Using SevenNet-0 as implemented in SevenNet, the maximum zone-centre phonon frequency without LO shift and bulk modulus of 15 crystals that contain zirconium were calculated. The results are shown below.

| crystal | max. phonon at Γ, no LO shift (cm⁻¹) | bulk modulus (GPa) |
|---|---|---|
| Zr3GeO8 (R-3m) | 577 | 210 |
| ZrNb2O6 (Immm) | 521 | 204 |
| ZrHf3O8 (P2/m) | 733 | 192 |
| ZrO2 (P4_2/mnm) | 715 | 181 |
| ZrHfCo4Si4 (C2/m) | 461 | 174 |
| ZrHfGe2O8 (C222) | 838 | 166 |
| ZrCo2Si6 (I4/mmm) | 381 | 163 |
| Ba3Zr2TaO9 (P4/mmm) | 580 | 155 |
| BaSrZrNbO6 (Pmmm) | 645 | 153 |
| ZrNiSi2 (Pmn2_1) | 373 | 148 |
| ZrHf2Ta3Sb2 (Pm) | 212 | 145 |
| ZrHfTa2O8 (Pm) | 536 | 117 |
| ZrTa2Ga9 (C2/m) | 238 | 107 |
| MgZrNi2Sb2 (R3m) | 217 | 102 |
| EuZrS2F2 (P4mm) | 348 | 102 |

A similar bulk modulus does not mean a similar maximum zone-centre phonon frequency without LO shift here: ZrHfGe2O8 and ZrCo2Si6 have bulk moduli of 166 GPa and 163 GPa, but maximum zone-centre phonon frequencies without LO shift of 838 cm⁻¹ and 381 cm⁻¹. The bulk modulus and the maximum zone-centre phonon frequency without LO shift tend to rise together: a higher bulk modulus usually comes with a higher maximum zone-centre phonon frequency without LO shift. Zr3GeO8 goes against this trend. Its bulk modulus is higher than that of ZrHfGe2O8, 210 GPa against 166 GPa. Yet its maximum zone-centre phonon frequency without LO shift is lower, 577 cm⁻¹ against 838 cm⁻¹. Averaged over the 8 crystals that contain oxygen, the bulk modulus is 172 GPa, compared with 134 GPa for the rest.